### Comparing surface energy and mean nearest-neighbour distance across films with (001) faces that contain tin

The following table covers 9 films with (001) faces that contain tin. It shows their calculated surface energy and mean nearest-neighbour distance, obtained with MACE-MPA-0 in MACE.

| crystal | crystal structure | film | surface energy (J/m²) | mean nearest-neighbour distance (Å) |
|---|---|---|---|---|
| SnO2(001) | rutile | 9.6 Å | 1.8 | 2.0272 |
| Ge2SnO6(001) | C2/c | 5.3 Å | 1.1 | 1.7969 |
| NiCu2Sn(001) | Cmcm | 4.3 Å | 0.9 | 2.5348 |
| Ni3CuSn2(001) | Immm | 12.8 Å | 0.8 | 2.5599 |
| Ni3Sn4(001) | C2/m | 5.1 Å | 0.8 | 2.5727 |
| Ni3Sn2Sb2(001) | C2/m | 10.2 Å | 0.6 | 2.5777 |
| Ag3Sn(001) | Pmmn | 10.5 Å | 0.5 | 2.9486 |
| SnAs(001) | rock salt | 8.6 Å | 0.4 | 2.8121 |
| AuSn4(001) | Ccce | 10.0 Å | 0.4 | 2.8174 |

On the whole, a higher surface energy goes with a smaller mean nearest-neighbour distance in this table. A few crystals may not follow this. Not every pair fits. Compare Ag3Sn(001) (surface energy 0.5 J/m², mean nearest-neighbour distance 2.9486 Å) with SnAs(001) (surface energy 0.4 J/m², mean nearest-neighbour distance 2.8121 Å). The surface energy is higher for Ag3Sn(001), and yet the mean nearest-neighbour distance is larger. The mean nearest-neighbour distance is largest for Ag3Sn(001) (2.9486 Å) and smallest for Ge2SnO6(001) (1.7969 Å).